For 10 boron-doped crystals, the distance to the site's neighbours, substitution energy and change in volume per atom given below were calculated with SevenNet-l3i5 using SevenNet.

```json
[
  {"crystal": "Si4Ge3Sn", "crystal structure": "P3m1", "defect": "B-doped, cell of 32 atoms", "mean distance to neighbours (Å)": 2.10, "substitution energy (eV)": 0.9, "change in volume (%)": -3.1},
  {"crystal": "Zn3Hg3SeS5", "crystal structure": "P3m1", "defect": "B-doped, cell of 36 atoms", "mean distance to neighbours (Å)": 2.02, "substitution energy (eV)": 2.3, "change in volume (%)": -2.3},
  {"crystal": "Ta2Si", "crystal structure": "antifluorite", "defect": "B-doped, cell of 24 atoms", "mean distance to neighbours (Å)": 2.46, "substitution energy (eV)": -0.2, "change in volume (%)": -1.9},
  {"crystal": "Ge7C", "crystal structure": "P-43m", "defect": "B-doped, cell of 32 atoms", "mean distance to neighbours (Å)": 2.08, "substitution energy (eV)": -1.3, "change in volume (%)": -0.3},
  {"crystal": "SiC", "crystal structure": "wurtzite", "defect": "B-doped, +1.5% biaxial strain in the (0001) plane, cell of 36 atoms", "mean distance to neighbours (Å)": 2.00, "substitution energy (eV)": 1.6, "change in volume (%)": 0.3},
  {"crystal": "Nb2PC", "crystal structure": "P6_3/mmc", "defect": "B-doped, cell of 32 atoms", "mean distance to neighbours (Å)": 2.30, "substitution energy (eV)": -0.1, "change in volume (%)": 0.5},
  {"crystal": "TaNbC", "crystal structure": "P3m1", "defect": "B-doped, cell of 27 atoms", "mean distance to neighbours (Å)": 2.24, "substitution energy (eV)": 0.6, "change in volume (%)": 0.5},
  {"crystal": "TaNbC2", "crystal structure": "P-3m1", "defect": "B-doped, cell of 32 atoms", "mean distance to neighbours (Å)": 2.21, "substitution energy (eV)": 0.9, "change in volume (%)": 0.6},
  {"crystal": "GeC", "crystal structure": "P3m1", "defect": "B-doped, cell of 40 atoms", "mean distance to neighbours (Å)": 2.06, "substitution energy (eV)": 0.2, "change in volume (%)": 0.7},
  {"crystal": "VSi3C4", "crystal structure": "P3m1", "defect": "B-doped, cell of 32 atoms", "mean distance to neighbours (Å)": 2.00, "substitution energy (eV)": 1.4, "change in volume (%)": 1.3}
]
```

A mean distance to the site's neighbours of 2.30 Å holds for the 3 crystals that contain tantalum, against 2.08 Å for the rest. The substitution energy and the distance to the site's neighbours tend to move in opposite directions: a higher substitution energy usually means a smaller distance to the site's neighbours. The tendency does not hold for B-doped TaNbC and B-doped Ge7C. Although B-doped TaNbC has the higher substitution energy, 0.6 eV compared with -1.3 eV, its distance to the site's neighbours of 2.24 Å is larger than the 2.08 Å of B-doped Ge7C.